**Calculated maximum shift of a host atom and outward shift of the neighbours of gallium vacancies**

For 8 gallium vacancies, the table gives the maximum shift of a host atom and outward shift of the neighbours as calculated with GFN1-xTB in tblite.

```
crystal      crystal structure                                               defect  max. shift of a host atom (Å)  mean outward shift of neighbours (Å)
Ga5InAs6                  P31m           Ga vacancy (site 2 of 2), cell of 35 atoms                           0.28                                -0.217
GaAlAs2                   P3m1           Ga vacancy (site 1 of 3), cell of 35 atoms                           0.18                                -0.178
Al2Ga2SbAs3                R3m          Ga vacancy (next to 4 As), cell of 31 atoms                           0.18                                -0.161
Al2GaAsP2                 P3m1                         Ga vacancy, cell of 23 atoms                           0.16                                -0.150
Ga3AlAs4                    Pm           Ga vacancy (site 5 of 6), cell of 31 atoms                           0.16                                -0.132
Ga5BAs6                   Pmm2           Ga vacancy (site 2 of 3), cell of 23 atoms                           0.15                                -0.117
GaAs                  wurtzite                         Ga vacancy, cell of 35 atoms                           0.11                                -0.095
Ga2AsP                    P3m1  Ga vacancy (next to 1 As and 3 P), cell of 35 atoms                           0.14                                -0.013
```

Of the crystals in the table, the Ga vacancy in Ga5InAs6 has the largest maximum shift of a host atom, 0.28 Å, and the Ga vacancy in GaAs the smallest maximum shift of a host atom, 0.11 Å. The maximum shift of a host atom and the outward shift of the neighbours mostly move in opposite directions: crystals with a larger maximum shift of a host atom usually show a smaller outward shift of the neighbours. The tendency does not hold for the Ga vacancy in Ga2AsP and the Ga vacancy in GaAs. Although the Ga vacancy in Ga2AsP has a larger maximum shift of a host atom (0.14 Å, compared with 0.11 Å), its outward shift of the neighbours is larger: -0.013 Å against -0.095 Å.